### Outward shift of the neighbours and maximum shift of a host atom for point defects in crystals that contain arsenic

Calculated values (PBE, GPAW) of the outward shift of the neighbours and maximum shift of a host atom are tabulated for 8 point defects in crystals that contain arsenic.

```
crystal   crystal structure                                                       defect  mean outward shift of neighbours (Å)  max. shift of a host atom (Å)
Al4As3P                Pmm2            P-on-Al antisite (next to 4 As), cell of 32 atoms                                  0.06                           0.07
Ga3AlAs4                 Cm                   Ga vacancy (site 1 of 3), cell of 31 atoms                                 −0.17                           0.20
Ga5SbAs4                 Cm                   As vacancy (site 4 of 4), cell of 29 atoms                                 −0.22                           0.89
Ga2InAs3               P3m1  Ga-on-As antisite (next to 3 Ga and 1 In), cell of 24 atoms                                  0.02                           0.07
NbAs2                  C2/m                          As-on-Nb antisite, cell of 36 atoms                                  0.08                           0.18
Ga5InAs6                 Cm                   Ga vacancy (site 4 of 5), cell of 23 atoms                                 −0.20                           0.26
In2AsP                  R3m   As-on-In antisite (next to 1 As and 3 P), cell of 32 atoms                                 −0.03                           0.08
Al8As5P3                 Cm                   Al vacancy (site 1 of 8), cell of 31 atoms                                 −0.03                           0.10
```

The outward shift of the neighbours and the maximum shift of a host atom tend to move in opposite directions. The As-on-Nb antisite in NbAs2 and the Ga-on-As antisite in Ga2InAs3 run against this. The As-on-Nb antisite in NbAs2 has the larger outward shift of the neighbours (0.08 Å against 0.02 Å), but its maximum shift of a host atom, 0.18 Å, is larger than the 0.07 Å of the Ga-on-As antisite in Ga2InAs3.